Point defects in crystals that contain oxygen and their calculated maximum atomic spin moment and gap between filled and empty levels

For each of 13 point defects in crystals that contain oxygen, the workflow calculated the maximum atomic spin moment and gap between filled and empty levels with r2SCANh, using VASP 6.6.1. The results are collected in the following table. Before these calculations, the crystal structures had been relaxed with a different method, r2SCAN.

```
crystal     crystal structure                                      defect  max. spin moment of an atom (μB)  gap between filled and empty levels (eV)
LiIO3                    P6_3                   W-doped, cell of 30 atoms                               0.3                                       0.0
Zn2Ni3O8               P6_3mc           Zn interstitial, cell of 27 atoms                               0.9                                       1.0
K2Al2Sb2O7              P-3m1                  Pb-doped, cell of 26 atoms                               0.3                                       1.2
BeO                  P4_2/mnm                   H-doped, cell of 64 atoms                               0.1                                       2.7
SnO2                 P4_2/mnm                  Mn-doped, cell of 24 atoms                               3.0                                       2.2
ZrO2                 P4_2/nmc                  Cd-doped, cell of 48 atoms                               0.2                                       0.0
Ta2O5                    C2/c   O vacancy (site 2 of 3), cell of 27 atoms                               0.0                                       1.1
ZrHf3O8                  Amm2                  Nb-doped, cell of 24 atoms                               0.8                                       1.4
Zr2HfTiO8                Cmmm                   P-doped, cell of 24 atoms                               0.3                                       1.6
CdO               zinc blende                Cd vacancy, cell of 31 atoms                               0.3                                       0.0
In2Si2O7                 C2/m                  Pb-doped, cell of 33 atoms                               0.3                                       1.0
BaSrHf2O6                Cmmm                                      25% Fe                               3.7                                       0.0
ScGa2InO6                  R3  Ga vacancy (site 2 of 2), cell of 39 atoms                               0.6                                       1.5
```

The values for gap between filled and empty levels and maximum atomic spin moment appear unrelated in this table.